# Fermi velocity, lattice parameter a and elastic constant C44 for crystals with the fcc structure

This memo covers 6 crystals with the fcc structure. Their Fermi velocity, lattice parameter a and elastic constant C44 were calculated with VASP using TPSS, and the results are tabulated below.

| crystal | mean Fermi velocity (×10⁵ m/s) | a (Å) | C44 (GPa) |
|---|---|---|---|
| Rh | 6.110 | 3.8033 | 204.76 |
| Pd | 2.869 | 3.9048 | 77.54 |
| Ti | 3.542 | 4.0802 | 63.28 |
| Au | 13.517 | 4.1180 | 40.73 |
| Al | 14.139 | 4.0091 | 39.21 |
| In | 14.497 | 4.7039 | 13.43 |

Of the crystals listed, Rh has the highest elastic constant C44 (204.76 GPa) and In the lowest (13.43 GPa). Broadly, Fermi velocity and elastic constant C44 move in opposite directions: where the Fermi velocity is higher, the elastic constant C44 is usually lower. Compare Rh with Pd: Fermi velocity 6.110 ×10⁵ m/s against 2.869 ×10⁵ m/s, elastic constant C44 204.76 GPa against 77.54 GPa. Here the higher Fermi velocity comes with a higher elastic constant C44, contrary to the tendency.